**Table of bulk modulus, longitudinal speed of sound, Debye temperature and lattice parameter a for crystals with the fcc structure**

The table covers 8 crystals with the fcc structure. Their bulk modulus, longitudinal speed of sound, Debye temperature and lattice parameter a were obtained from calculations with MEAM in LAMMPS.

\begin{tabular}{lrrrr}
\hline
crystal & bulk modulus (GPa) & longitudinal speed of sound (km/s) & elastic Debye temperature (K) & a (Å) \\
\hline
Pt & 289.25 & 4.2 & 239.2 & 3.917 \\
Pd & 196.06 & 4.7 & 279.3 & 3.889 \\
Zr & 95.71 & 4.8 & 290.9 & 4.533 \\
Cu & 142.30 & 4.9 & 352.3 & 3.613 \\
Ir & 371.75 & 5.5 & 431.5 & 3.840 \\
Mg & 36.76 & 5.9 & 377.4 & 4.527 \\
Co & 194.66 & 5.9 & 471.8 & 3.537 \\
Al & 79.56 & 6.6 & 431.8 & 4.045 \\
\hline
\end{tabular}

- The longitudinal speed of sound ranges from 4.2 km/s for Pt to 6.6 km/s for Al.
- Across the table, longitudinal speed of sound and Debye temperature largely rise together.
- Mg and Ir do not follow this: Mg has the higher longitudinal speed of sound (5.9 km/s against 5.5 km/s), but its Debye temperature is lower (377.4 K against 431.5 K).